Computed density and lattice parameter a across crystals with the antifluorite structure

For 11 crystals with the antifluorite structure, density and lattice parameter a were computed with the unnamed code at the r2SCAN level and are collected below. The formula alone determines the mean atomic mass listed in the table.

```
crystal	density (g/cm³)	a (Å)	mean atomic mass (u)
Ag2Te	7.60	6.696	114.4
Si2Sn	4.21	6.512	58.3
Ag2Se	7.49	6.393	98.2
In2Ir	10.93	6.353	140.6
Ag2Pt	11.39	6.211	136.9
Hf2Ni	11.69	6.181	138.6
Ti2Ni	5.20	5.821	51.5
Ag2O	8.30	5.703	77.2
V2Ni	6.25	5.547	53.5
Ni2Si	6.63	5.263	48.5
Cu2O	7.20	5.092	47.7
```

- Among all entries, Ag2Te has the largest lattice parameter a at 6.696 Å, while Cu2O has the smallest at 5.092 Å.
- A higher mean atomic mass mostly goes with a larger lattice parameter a, though not in every case.
- This does not hold for Hf2Ni and Si2Sn: Hf2Ni has the higher mean atomic mass (138.6 u against 58.3 u), but its lattice parameter a is smaller (6.181 Å against 6.512 Å).